### Computed maximum gap near the Fermi level and maximum atomic spin moment of silicon-doped crystals

This table records the calculated maximum gap near the Fermi level and maximum atomic spin moment for 19 silicon-doped crystals. All calculations were done with PBE in VASP.

<table>
<tr><th>crystal</th><th>crystal structure</th><th>defect</th><th>max. gap near the Fermi level (eV)</th><th>max. spin moment of an atom (μB)</th></tr>
<tr><td>Hf2SN2</td><td>P6_3/mmc</td><td>Si-doped, cell of 30 atoms</td><td>0.2</td><td>0.149</td></tr>
<tr><td>BAs</td><td>–</td><td>Si-doped, sheet, cell of 32 atoms</td><td>0.3</td><td>0.148</td></tr>
<tr><td>InAlN2</td><td>Cm</td><td>Si-doped, cell of 36 atoms</td><td>0.4</td><td>0.197</td></tr>
<tr><td>Sr2ZnP2</td><td>Ibam</td><td>Si-doped, cell of 30 atoms</td><td>0.4</td><td>0.149</td></tr>
<tr><td>Mg3BN3</td><td>P6_3/mmc</td><td>Si-doped, cell of 56 atoms</td><td>0.5</td><td>0.138</td></tr>
<tr><td>TiHgN2</td><td>P3m1</td><td>Si-doped, cell of 36 atoms</td><td>0.6</td><td>0.106</td></tr>
<tr><td>HgSb2O6</td><td>P-31m</td><td>Si-doped, cell of 27 atoms</td><td>0.7</td><td>0.087</td></tr>
<tr><td>GaAlN2</td><td>P-4m2</td><td>Si-doped, cell of 32 atoms</td><td>0.8</td><td>0.199</td></tr>
<tr><td>NiN2O6</td><td>Pa-3</td><td>Si-doped, cell of 36 atoms</td><td>0.9</td><td>1.576</td></tr>
<tr><td>ScAl3N4</td><td>Pm-3m</td><td>Si-doped, cell of 32 atoms</td><td>0.9</td><td>0.154</td></tr>
<tr><td>K3SbSe4</td><td>R3c</td><td>Si-doped, cell of 32 atoms</td><td>1.3</td><td>0.189</td></tr>
<tr><td>Cs2Tl2Cl3F3</td><td>R3m</td><td>Si-doped, cell of 30 atoms</td><td>1.4</td><td>0.268</td></tr>
<tr><td>KAs4ClO6</td><td>P6/mmm</td><td>Si-doped, cell of 36 atoms</td><td>1.6</td><td>0.255</td></tr>
<tr><td>Ti4Bi2O11</td><td>C2/m</td><td>Si-doped, cell of 34 atoms</td><td>1.6</td><td>0.271</td></tr>
<tr><td>TaInO4</td><td>Cmmm</td><td>Si-doped, +2% biaxial strain in the (100) plane, cell of 24 atoms</td><td>2.1</td><td>0.344</td></tr>
<tr><td>CrAl3O6</td><td>R3</td><td>Si-doped, cell of 40 atoms</td><td>2.2</td><td>3.040</td></tr>
<tr><td>KBe2BO3F2</td><td>R32</td><td>Si-doped, cell of 36 atoms</td><td>2.4</td><td>0.250</td></tr>
<tr><td>AlBO3</td><td>R-3c</td><td>Si-doped, cell of 40 atoms</td><td>4.0</td><td>0.313</td></tr>
<tr><td>AlF3</td><td>Cmcm</td><td>Si-doped, cell of 24 atoms</td><td>5.2</td><td>0.398</td></tr>
</table>

The largest maximum atomic spin moment in the table was found for Si-doped CrAl3O6 (3.040 μB), the smallest maximum atomic spin moment for Si-doped HgSb2O6 (0.087 μB). On the whole, the maximum gap near the Fermi level was larger where the maximum atomic spin moment was larger, although the tendency was not strict. Against this tendency, Si-doped NiN2O6 had a larger maximum atomic spin moment than Si-doped KBe2BO3F2 (1.576 μB against 0.250 μB) but a maximum gap near the Fermi level that was smaller (0.9 eV against 2.4 eV).